## Crystals of three elements: calculated degree of spin polarisation near the Fermi level, net spin moment per atom and density of states near the Fermi level

The table lists the degree of spin polarisation near the Fermi level, net spin moment per atom and density of states near the Fermi level of 17 crystals of three elements, as calculated at the PBEsol level with VASP 6.6.1. The crystal structures had been relaxed beforehand with PBE.

```
crystal       structure  degree of spin polarisation (%)  net moment per atom (μB)  DOS within 0.2 eV of the Fermi level (states/eV per atom)
TiCrCo4           F-43m                              9.3                       1.2                                                       1.53
MnNiAs     half-Heusler                             99.4                       1.3                                                       0.28
FeNi4Au2           R-3m                             75.3                       0.7                                                       1.46
Mn3CoSi4             R3                             17.0                       0.2                                                       0.70
CoAuPb4            I422                             45.7                       0.2                                                       0.85
Fe4Ni3Pt           Cmmm                             47.1                       1.6                                                       0.64
Co3Ni2Pt3           R3m                             66.0                       0.9                                                       1.25
BaCo2As2         I4/mmm                             27.8                       0.2                                                       0.78
ScCo4Si           P-6m2                             59.6                       0.7                                                       1.20
Mn2Ag3Pd3          I4mm                              8.0                       1.1                                                       0.34
TaVSe5             I4mm                             29.7                       0.1                                                       0.60
FePdB2             Amm2                             16.6                       0.4                                                       0.41
Rb2IrF6           P-3m1                             99.0                       0.1                                                       0.81
Co3Cu3Sn2          R-3m                             62.0                       0.5                                                       1.07
Cr3Fe3Sn2         P-6m2                             21.0                       0.9                                                       0.73
TiFeO3             Cmcm                             99.6                       0.8                                                       0.45
Tl3RuF6           Fm-3m                            100.0                       0.1                                                       0.75
```

- The degree of spin polarisation near the Fermi level and the net spin moment per atom appear to be unrelated within this set.
- A pair with closely matching degrees of spin polarisation near the Fermi level is formed by MnNiAs (99.4 %) and Rb2IrF6 (99.0 %). Their net spin moments per atom are nevertheless clearly apart, at 1.3 μB and 0.1 μB.
- When the crystals are divided according to whether they contain nickel, mean net spin moments per atom of 1.1 μB (for the 4 that do) and 0.5 μB (for the others) are found.